The following table gathers 10 crystals that contain aluminium, together with their density and density of states near the Fermi level as calculated at the AM05 level in VASP 6.6.1.

```json
[
  {"crystal": "TaAlIr2", "structure": "P4/mmm", "density (g/cm³)": 17.0, "DOS within 0.2 eV of the Fermi level (states/eV per atom)": 0.417},
  {"crystal": "Al6CoNi3", "structure": "P3m1", "density (g/cm³)": 4.9, "DOS within 0.2 eV of the Fermi level (states/eV per atom)": 0.380},
  {"crystal": "Al6CoRu3", "structure": "P3m1", "density (g/cm³)": 5.9, "DOS within 0.2 eV of the Fermi level (states/eV per atom)": 0.504},
  {"crystal": "AlB2", "structure": "P6/mmm", "density (g/cm³)": 3.2, "DOS within 0.2 eV of the Fermi level (states/eV per atom)": 0.123},
  {"crystal": "Al3CuPt", "structure": "P3m1", "density (g/cm³)": 7.4, "DOS within 0.2 eV of the Fermi level (states/eV per atom)": 0.198},
  {"crystal": "Al4CuRh", "structure": "I422", "density (g/cm³)": 5.1, "DOS within 0.2 eV of the Fermi level (states/eV per atom)": 0.371},
  {"crystal": "TiAl", "structure": "CsCl type", "density (g/cm³)": 4.0, "DOS within 0.2 eV of the Fermi level (states/eV per atom)": 1.163},
  {"crystal": "AlAgPtRu", "structure": "F-43m", "density (g/cm³)": 12.3, "DOS within 0.2 eV of the Fermi level (states/eV per atom)": 0.923},
  {"crystal": "ScAl3", "structure": "Cu3Au type", "density (g/cm³)": 3.1, "DOS within 0.2 eV of the Fermi level (states/eV per atom)": 0.327},
  {"crystal": "AlCu3", "structure": "Fm-3m", "density (g/cm³)": 7.5, "DOS within 0.2 eV of the Fermi level (states/eV per atom)": 0.264}
]
```

The density is highest for TaAlIr2, at 17.0 g/cm³, and lowest for ScAl3, at 3.1 g/cm³. For this set of crystals, the density of states near the Fermi level neither rises nor falls in any recognisable way with the density.